# Results for minimum direct gaps of crystals that contain hafnium

For 11 crystals that contain hafnium, the minimum direct gaps were calculated with HSE06@PBE in GPAW, and the results are collected in the following table. The geometries had been obtained in advance by relaxation with PBEsol. The mean atomic mass given in the table is not a result of the calculations but follows directly from the formula.

```
crystal             mean atomic mass (u)  minimum direct gap (eV)
ZrHf3Se8 (Amm2)                    104.9                    1.088
ZrHf3S8 (Pmm2)                      73.6                    1.763
Hf3SnSe8 (P-4)                     107.2                    2.447
ZrHfSn2O6 (Fm-3m)                   60.3                    2.735
HfSnO4 (Cmmm)                       60.2                    4.179
HfSi2SnO8 (Pm)                      40.1                    4.283
MgHf2CdO6 (Pmn2_1)                  59.0                    4.836
HfSi2SnO8 (I-4)                     40.1                    4.861
Y2HfGeO7 (Cm)                       49.2                    6.123
HfSiCO6 (P1)                        35.0                    6.795
HfSiO4 (I4_1/a)                     45.1                    7.079
```

Of all entries, the minimum direct gap of HfSiO4 is the largest, with 7.079 eV. The minimum direct gap of ZrHf3Se8 is the smallest, with 1.088 eV. A tendency is seen for the mean atomic mass to decrease as the minimum direct gap increases: crystals with a larger minimum direct gap mostly show a lower mean atomic mass.

Comparison of Y2HfGeO7 with HfSi2SnO8 (Pm) shows a departure from this pattern. The minimum direct gap of Y2HfGeO7 is larger (6.123 eV compared with 4.283 eV), whereas its mean atomic mass is higher (49.2 u compared with 40.1 u). Of the crystals listed, 8 contain oxygen. Their mean minimum direct gap is 5.111 eV, against 1.766 eV for the others.